**Calculated band gap, Young's modulus and formation energy of crystals that contain carbon**

Consider the 6 crystals that contain carbon in the table below, whose band gap, Young's modulus and formation energy have been obtained from optB88-vdW calculations run in VASP. The mean atomic mass in the table is not a result of the calculations but follows directly from the formula.

```json
[
  {"crystal": "CS2 (rutile)", "band gap (eV)": 2.685, "Young's modulus (GPa)": 4.90, "mean atomic mass (u)": 25, "formation energy (eV/atom)": 0.137},
  {"crystal": "Se2C (rutile)", "band gap (eV)": 2.044, "Young's modulus (GPa)": 5.33, "mean atomic mass (u)": 57, "formation energy (eV/atom)": 0.702},
  {"crystal": "CO2 (rutile)", "band gap (eV)": 6.438, "Young's modulus (GPa)": 11.89, "mean atomic mass (u)": 15, "formation energy (eV/atom)": -1.431},
  {"crystal": "HfC (zinc blende)", "band gap (eV)": 0.307, "Young's modulus (GPa)": 83.93, "mean atomic mass (u)": 95, "formation energy (eV/atom)": -0.461},
  {"crystal": "TaC (zinc blende)", "band gap (eV)": 0.000, "Young's modulus (GPa)": 219.39, "mean atomic mass (u)": 96, "formation energy (eV/atom)": -0.187},
  {"crystal": "V2CN (P-6m2)", "band gap (eV)": 0.000, "Young's modulus (GPa)": 268.53, "mean atomic mass (u)": 32, "formation energy (eV/atom)": -0.839}
]
```

The Young's modulus ranges from 4.90 GPa for CS2 up to 268.53 GPa for V2CN. If we order the crystals by Young's modulus, the band gap mostly decreases along the list, so a higher Young's modulus tends to come with a smaller band gap. CO2 and CS2 go against this tendency. CO2 has the higher Young's modulus (11.89 GPa against 4.90 GPa), yet its band gap is larger: 6.438 eV against 2.685 eV.